## Calculated elastic constant C11 and volume per atom of crystals of space group P6_3mc

The following table holds 6 crystals of space group P6_3mc. For each of them the elastic constant C11 and volume per atom were calculated with PBE, and the program used was Quantum ESPRESSO.

| crystal | C11 (GPa) | volume per atom (Å³) |
|---|---|---|
| SiC | 487.14 | 10.50 |
| TiSiC2 | 331.61 | 11.81 |
| Ga2InN3 | 257.80 | 13.12 |
| SiSnC2 | 321.65 | 13.34 |
| ZrSiC2 | 265.01 | 13.48 |
| BaIn2SbP | 66.28 | 32.86 |

The volume per atom ranges from 10.50 Å³ for SiC up to 32.86 Å³ for BaIn2SbP. In most of the table, the elastic constant C11 falls as the volume per atom rises, so that a larger volume per atom tends to come with a lower elastic constant C11. SiSnC2 and Ga2InN3 go against this. Although SiSnC2 has the larger volume per atom of the two (13.34 Å³ and 13.12 Å³), its elastic constant C11 of 321.65 GPa is higher than the 257.80 GPa of Ga2InN3.